## Density of states near the Fermi level and work function of films with (100) faces

Below are 8 films with (100) faces. For each, the table gives density of states near the Fermi level and work function, calculated with LDA in GPAW.

| crystal | crystal structure | film | DOS within 0.2 eV of the Fermi level (states/eV per atom) | work function (eV) |
|---|---|---|---|---|
| V5S2O8(100) | – | 11 Å, S at the surface | 0.639 | 5.814 |
| TiSi2(100) | Fddd | 4.7 Å | 0.622 | 4.146 |
| Nb2W3Mo2(100) | C2/m | 9.9 Å | 0.766 | 4.134 |
| MnP(100) | – | 8 Å, P at the surface | 1.011 | 5.164 |
| Nb2NiW3(100) | – | 10 Å, Ni at the surface | 1.049 | 4.165 |
| NbMoAs2(100) | Imm2 | 10.0 Å | 0.801 | 4.613 |
| Cu2IN(100) | I-4m2 | 7.1 Å | 0.506 | 5.104 |
| NiCu4(100) | C2/m | 10.7 Å | 0.487 | 4.987 |

V5S2O8(100) has the largest work function in the table, at 5.814 eV. Nb2W3Mo2(100) has the smallest work function, at 4.134 eV. Compare density of states near the Fermi level with work function. No clear pattern emerges in this table.